**Films that contain zinc, mean nearest-neighbour distance and surface energy**

Data: mean nearest-neighbour distance and surface energy of 19 films that contain zinc, each value calculated in UPET 0.3.1 with PET-OMat-S.

<table>
<tr><th>crystal</th><th>crystal structure</th><th>film</th><th>mean nearest-neighbour distance (Å)</th><th>surface energy (J/m²)</th></tr>
<tr><td>MgZnO2(11-20)</td><td>P3m1</td><td>8.2 Å</td><td>1.9462</td><td>1.129</td></tr>
<tr><td>ZnSnN2(11-20)</td><td>R3m</td><td>6.8 Å</td><td>1.9994</td><td>1.213</td></tr>
<tr><td>ZnO(110)</td><td>rock salt</td><td>6.0 Å</td><td>2.0235</td><td>1.286</td></tr>
<tr><td>Zn3SO2(110)</td><td>Cmc2_1</td><td>15.5 Å</td><td>2.0419</td><td>0.525</td></tr>
<tr><td>SrZn2N2(110)</td><td>P2/m</td><td>5.1 Å</td><td>2.0578</td><td>0.114</td></tr>
<tr><td>Zn3HgS4(010)</td><td>Cm</td><td>3.9 Å</td><td>2.3000</td><td>0.214</td></tr>
<tr><td>ZnGeAsP(11-20)</td><td>R3m</td><td>4.0 Å</td><td>2.3322</td><td>0.360</td></tr>
<tr><td>CdZnS2(11-20)</td><td>P3m1</td><td>7.9 Å</td><td>2.3619</td><td>0.277</td></tr>
<tr><td>ZnAs(001)</td><td>Pbca</td><td>3.8 Å</td><td>2.3905</td><td>0.403</td></tr>
<tr><td>ZnCu4(110)</td><td>I4/m</td><td>4.1 Å</td><td>2.4702</td><td>1.718</td></tr>
<tr><td>ZnNi(110)</td><td>P4/mmm</td><td>5.7 Å</td><td>2.4763</td><td>1.590</td></tr>
<tr><td>ZnInAsTe(11-20)</td><td>R3m</td><td>8.6 Å</td><td>2.5606</td><td>0.348</td></tr>
<tr><td>TiZn2Pd(110)</td><td>P4/mmm</td><td>6.4 Å</td><td>2.6201</td><td>1.289</td></tr>
<tr><td>Zn5Au(10-10)</td><td>P-62m</td><td>4.1 Å</td><td>2.6397</td><td>0.802</td></tr>
<tr><td>ZnTe(11-20)</td><td>P6_422</td><td>11.4 Å</td><td>2.6417</td><td>0.267</td></tr>
<tr><td>ZnInAgTe3(010)</td><td>Cm</td><td>4.5 Å</td><td>2.6634</td><td>0.176</td></tr>
<tr><td>Zn2AuPd(110)</td><td>Heusler</td><td>6.6 Å</td><td>2.6649</td><td>0.829</td></tr>
<tr><td>K4ZnP2(11-20)</td><td>R-3m</td><td>13.9 Å</td><td>2.8034</td><td>0.270</td></tr>
<tr><td>Zr2Zn(101)</td><td>I4/mmm</td><td>9.5 Å</td><td>2.9224</td><td>1.659</td></tr>
</table>

Between the surface energy and the mean nearest-neighbour distance there is no clear relation in this data. For ZnO(110), the surface energy is 1.286 J/m² and the mean nearest-neighbour distance is 2.0235 Å. For TiZn2Pd(110), these are 1.289 J/m² and 2.6201 Å. The surface energy is nearly the same, the mean nearest-neighbour distance clearly is not.